Using PBEsol in Quantum ESPRESSO 7.5, we calculated the band gap, formation energy and volume per atom of 14 crystals of space group P1, and the results are listed below. Mean atomic mass needs no calculation of the crystal. It is fixed by the formula.

| crystal | mean atomic mass (u) | band gap (eV) | formation energy (eV/atom) | volume per atom (Å³) |
|---|---|---|---|---|
| Cd12TeSeS10 | 78.17 | 0.67 | −0.5883 | 25.800 |
| BPS3O | 25.66 | 2.51 | −0.7483 | 16.791 |
| K8TiPbO8 | 38.66 | 1.97 | −1.7251 | 19.476 |
| PtPb3P2 | 146.44 | 0.00 | −0.0041 | 24.912 |
| CsAlSiO4 | 36.00 | 4.02 | −2.8037 | 16.258 |
| Zr2HfSi3N8 | 39.80 | 2.52 | −1.2694 | 11.617 |
| Hg4Te2SeS | 146.07 | 0.00 | −0.1355 | 30.793 |
| SiGeN2O | 28.95 | 3.75 | −1.2035 | 12.893 |
| SiGeS3O | 35.48 | 2.63 | −0.9025 | 20.984 |
| In8SbAs4PN2 | 87.44 | 0.00 | 0.0195 | 24.773 |
| Ge3Se5O | 69.86 | 0.94 | −0.3609 | 24.332 |
| Cd10Hg2Te10SeS | 121.35 | 0.22 | −0.3456 | 33.032 |
| YZn2InSi2N6 | 39.56 | 1.89 | −0.8729 | 12.001 |
| Zn4SiGe2SnN8 | 41.60 | 1.67 | −0.4027 | 11.535 |

There is a general tendency for the volume per atom to be smaller in crystals whose band gap is larger. Exceptions exist. For SiGeS3O, the band gap is 2.63 eV and the volume per atom 20.984 Å³, for Zn4SiGe2SnN8 they are 1.67 eV and 11.535 Å³, so the band gap of SiGeS3O is larger while its volume per atom is larger. Splitting the table, the 3 entries that contain tellurium come out at a mean volume per atom of 29.875 Å³, compared with 17.779 Å³ for the remainder.